Density of states near the Fermi level and Fermi velocity of crystals of space group P4/mmm that contain palladium

Calculated density of states near the Fermi level and Fermi velocity of 12 crystals of space group P4/mmm that contain palladium (PBE, CP2K). The crystal structures had been relaxed with PBEsol before these calculations. The mean atomic mass is not calculated but follows from the formula.

\begin{tabular}{lrrr}
\hline
crystal & mean atomic mass (u) & DOS within 0.2 eV of the Fermi level (states/eV per atom) & mean Fermi velocity (×10⁵ m/s) \\
\hline
NiPd & 82.56 & 1.5 & 3.00 \\
Zr2ZnPd & 88.56 & 0.8 & 3.54 \\
PdRuSi2 & 65.91 & 0.4 & 5.39 \\
PdPt3 & 172.91 & 1.8 & 3.31 \\
Fe2CoPd & 69.26 & 0.9 & 3.77 \\
PdMoSi2 & 64.64 & 0.6 & 3.98 \\
MnPd & 80.68 & 0.4 & 6.30 \\
CoPd & 82.68 & 1.1 & 3.36 \\
PdIrSi2 & 88.70 & 0.6 & 5.07 \\
PdRh & 104.66 & 1.7 & 3.60 \\
TiZn2Pd & 71.26 & 0.8 & 3.44 \\
Pd2SiGe & 78.39 & 0.5 & 6.66 \\
\hline
\end{tabular}

In most cases a crystal with a higher Fermi velocity has a lower density of states near the Fermi level. The trend does not hold for PdRh and CoPd. PdRh has the higher Fermi velocity, 3.60 ×10⁵ m/s against 3.36 ×10⁵ m/s, but its density of states near the Fermi level is higher, 1.7 states/eV per atom against 1.1 states/eV per atom. The highest Fermi velocity belongs to Pd2SiGe, at 6.66 ×10⁵ m/s. The lowest Fermi velocity belongs to NiPd, at 3.00 ×10⁵ m/s.